All the values in the table below come from calculations, not measurements: SevenNet-0 in SevenNet 0.13.0 was used to work out the transverse speed of sound, elastic constant C44 and bulk modulus of 15 crystals that contain zirconium.

| crystal | transverse speed of sound (km/s) | C44 (GPa) | bulk modulus (GPa) |
|---|---|---|---|
| BaZrO3 (cubic perovskite) | 3.822 | 79.94 | 151.63 |
| ZrHfCN (P4/mmm) | 3.602 | 107.38 | 251.56 |
| ZrHfTiN3 (I4mm) | 3.534 | 78.12 | 285.52 |
| Zr4Hf2CN5 (P3m1) | 3.415 | 123.42 | 257.71 |
| Zr3HfN4 (Pm-3m) | 3.408 | 75.73 | 267.37 |
| ZrSiO4 (F-43m) | 3.022 | 24.60 | 107.42 |
| ZrFeO3 (R3c) | 2.913 | 45.60 | 135.99 |
| ZrTiMoN3 (P3m1) | 2.825 | 97.85 | 245.39 |
| Zr2NO (R-3m) | 2.592 | 58.12 | 202.57 |
| Zr2GaC (P6_3/mmc) | 2.583 | 44.48 | 120.36 |
| ZrAs (rock salt) | 2.553 | 23.47 | 127.97 |
| Sr2ZrPbO6 (P4mm) | 2.416 | 17.73 | 104.45 |
| ZrPbN2 (R-3m) | 2.380 | 31.51 | 151.82 |
| Zr2MoN3 (P-3m1) | 2.259 | 74.35 | 265.79 |
| ZrHf4Al3 (P-6m2) | 1.627 | 34.21 | 110.37 |

As a rule, crystals with a higher elastic constant C44 also have a higher bulk modulus, though there are exceptions. Not every pair follows this. The bulk modulus of BaZrO3 (151.63 GPa) is lower than that of Zr2MoN3 (265.79 GPa), even though BaZrO3 has a higher elastic constant C44, 79.94 GPa against 74.35 GPa. Comparing ZrHfCN with ZrHfTiN3 gives another counter-example. Of the two, ZrHfCN has the higher elastic constant C44, 107.38 GPa rather than 78.12 GPa, and yet the bulk modulus of ZrHfCN, 251.56 GPa, is lower than the 285.52 GPa found for ZrHfTiN3.